For 11 crystals of space group Cm, the density, mean nearest-neighbour distance and formation energy were calculated with BEEF-vdW using VASP, and the results are collected in the following table.

```
crystal      density (g/cm³)  mean nearest-neighbour distance (Å)  formation energy (eV/atom)
Cu4GeSnTe6             5.689                                2.637                     -0.1159
Ni5Pd3B4               8.352                                2.078                     -0.1325
VMoSiGe3               7.420                                2.637                     -0.1504
TaNb2Al7Ni2            6.082                                2.670                     -0.2933
ZnAg2SnSe3S            5.145                                2.505                     -0.3679
V2Mo2Si7Ge             5.816                                2.583                     -0.3803
ZnCu2SnSe3S            5.101                                2.409                     -0.4208
NbW2CN2               13.042                                2.188                     -0.4677
Zr4Si3Ge5              6.293                                2.658                     -0.5622
TiW2CN2               12.358                                2.166                     -0.6761
TaNbGa2O8              5.792                                1.901                     -2.4188
```

Judging from these values, density and mean nearest-neighbour distance are not related in any evident manner. Cu4GeSnTe6 and TaNbGa2O8 have nearly the same density, 5.689 g/cm³ and 5.792 g/cm³, but clearly different mean nearest-neighbour distance, 2.637 Å and 1.901 Å.